**Computed mean nearest-neighbour distance and surface energy, films that contain aluminium**

The following table holds calculated mean nearest-neighbour distance and surface energy for 8 films that contain aluminium. We run all calculations with PET-MAD-S 1.6 in UPET 0.3.1.

```
crystal         crystal structure   film  mean nearest-neighbour distance (Å)  surface energy (J/m²)
InAlSb2(11-20)               P3m1  9.1 Å                                 2.69                  0.474
AlSb(010)                      Cm  9.6 Å                                 2.67                  0.205
LiAl(110)                   Fd-3m  4.5 Å                                 2.67                  0.714
Al4Cu(110)                 I4/mmm  8.0 Å                                 2.65                  1.259
Al2CuRh(010)                 C2/m  4.3 Å                                 2.51                  1.847
Al4CuRh(100)                 I422  5.9 Å                                 2.47                  1.732
AlInP2(11-20)                 R3m  6.0 Å                                 2.38                  0.872
ScAlN2(11-20)                R-3m  4.5 Å                                 2.01                  3.277
```

The table shows a tendency for mean nearest-neighbour distance to fall where surface energy rises. One departure is seen for Al2CuRh(010), whose surface energy of 1.847 J/m² is higher than the 0.872 J/m² of AlInP2(11-20), while its mean nearest-neighbour distance of 2.51 Å is larger than the 2.38 Å of AlInP2(11-20). For surface energy, the values run between 0.205 J/m² for AlSb(010) and 3.277 J/m² for ScAlN2(11-20).